This table gives the substitution energy and distance to the site's neighbours of 14 copper-doped crystals. Every value was computed with MACE-MPA-0 using MACE 0.3.16.

| crystal | crystal structure | defect | substitution energy (eV) | mean distance to neighbours (Å) |
|---|---|---|---|---|
| SnTe | rock salt | Cu-doped, cell of 32 atoms | 0.7 | 3.111 |
| In2Ag | I4/mcm | Cu-doped, cell of 24 atoms | 0.2 | 2.889 |
| Rh | fcc | Cu-doped, cell of 27 atoms | 0.3 | 2.706 |
| Al2Ni3 | P4/mmm | Cu-doped, cell of 40 atoms | 0.3 | 2.637 |
| AlRh | CsCl type | Cu-doped, cell of 32 atoms | 1.7 | 2.634 |
| Co3Mo | P6_3/mmc | Cu-doped, cell of 24 atoms | 0.6 | 2.562 |
| CoNiPt2Si4 | Pm | Cu-doped, cell of 32 atoms | 1.3 | 2.558 |
| CoSi | P2_13 | Cu-doped, cell of 32 atoms | 1.6 | 2.553 |
| Fe | fcc | Cu-doped, cell of 27 atoms | 0.4 | 2.525 |
| MgCd3S4 | R3m | Cu-doped, cell of 32 atoms | 2.7 | 2.395 |
| CrB | Cmcm | Cu-doped, cell of 24 atoms | 2.3 | 2.192 |
| Mg3Zn2O5 | R-3m | Cu-doped, cell of 40 atoms | 4.8 | 2.169 |
| Mg2SiSnN4 | I-4 | Cu-doped, cell of 32 atoms | 3.3 | 2.083 |
| KZnF3 | cubic perovskite | Cu-doped, cell of 40 atoms | 2.5 | 2.064 |

As a rule, though not always, the entries with a higher substitution energy show a smaller distance to the site's neighbours. For Cu-doped AlRh (substitution energy 1.7 eV, distance to the site's neighbours 2.634 Å) and Cu-doped Fe (substitution energy 0.4 eV, distance to the site's neighbours 2.525 Å), the tendency fails: the higher substitution energy belongs to Cu-doped AlRh, yet its distance to the site's neighbours is larger. Averaged over the 3 crystals that contain magnesium, the distance to the site's neighbours is 2.216 Å. For the rest, it is 2.585 Å. Neutral defects only, with energies for atoms exchanged with the pure elements.